For 13 crystals of space group Cmmm we calculated the densities of states near the Fermi level with PBE, using VASP, and collected the results in the table below. All crystal structures were first relaxed with PBEsol, and the calculations were then done on those structures. The mean atomic mass in the table is not a result of the calculations. It follows directly from the formula.

| crystal | DOS within 0.2 eV of the Fermi level (states/eV per atom) | mean atomic mass (u) |
|---|---|---|
| Fe7Pt | 0.6 | 73 |
| NbVS4 | 0.7 | 45 |
| CaCd2S3 | 0.2 | 60 |
| Li2Ta | 0.5 | 65 |
| ZrCoH2 | 0.5 | 38 |
| NbPF | 0.5 | 48 |
| HfWO4 | 0.7 | 71 |
| SrCd2S3 | 0.1 | 68 |
| Mn3Zn2Au | 0.8 | 82 |
| VSeO | 0.4 | 49 |
| TiIrO4 | 0.4 | 51 |
| Au7Pd | 0.3 | 186 |
| TaZn2 | 0.3 | 104 |

Within this set, there is no clear link between density of states near the Fermi level and mean atomic mass.